# Table of surface energy and electron affinity for films with (11-20) faces that contain carbon

Here we list surface energy and electron affinity for 16 films with (11-20) faces that contain carbon. The calculations used PBEsol and were run in the unnamed plane-wave code.

| crystal | crystal structure | film | surface energy (J/m²) | electron affinity (eV) |
|---|---|---|---|---|
| Ga2CO(11-20) | R3m | 6.6 Å | 1.28 | 5.08 |
| AlInCO(11-20) | P3m1 | 6.9 Å | 0.60 | 4.76 |
| W2CO(11-20) | P3m1 | 7.3 Å | 1.02 | 4.53 |
| Si6GeC(11-20) | R3m | 3.7 Å | 0.96 | 4.51 |
| Si5Ge4C(11-20) | R3m | 3.8 Å | 0.74 | 4.50 |
| SiGe2C(11-20) | P3m1 | 8.7 Å | 0.44 | 4.47 |
| Si3Ge4C(11-20) | R3m | 3.7 Å | 0.63 | 4.32 |
| Ge2Sn3C(11-20) | P3m1 | 8.1 Å | 0.58 | 4.27 |
| SiGe6C(11-20) | P3m1 | 3.8 Å | 0.66 | 4.20 |
| GeSn3C2(11-20) | P3m1 | 7.5 Å | 0.88 | 4.19 |
| ScGa3C3(11-20) | P-6m2 | 8.6 Å | -0.07 | 3.72 |
| HfSiC2(11-20) | R3m | 4.9 Å | 1.95 | 3.69 |
| ZrSiC2(11-20) | P3m1 | 6.6 Å | 1.36 | 3.69 |
| Zr2TaSiC4(11-20) | P3m1 | 6.8 Å | 1.70 | 3.35 |
| Hf2CN4(11-20) | P-3m1 | 3.5 Å | 1.25 | 3.30 |
| K2PtC2(11-20) | P-3m1 | 7.6 Å | 0.43 | 2.36 |

Ga2CO(11-20) has the largest electron affinity in the table, 5.08 eV. K2PtC2(11-20) has the smallest electron affinity, 2.36 eV. Knowing the electron affinity of a crystal here does not help predict its surface energy. ScGa3C3(11-20) and ZrSiC2(11-20) are close in electron affinity, with 3.72 eV and 3.69 eV. Still, their values of surface energy are far apart, -0.07 J/m² and 1.36 J/m². Of the crystals listed, 3 contain oxygen. On average their electron affinity is 4.79 eV. The other crystals average 3.89 eV.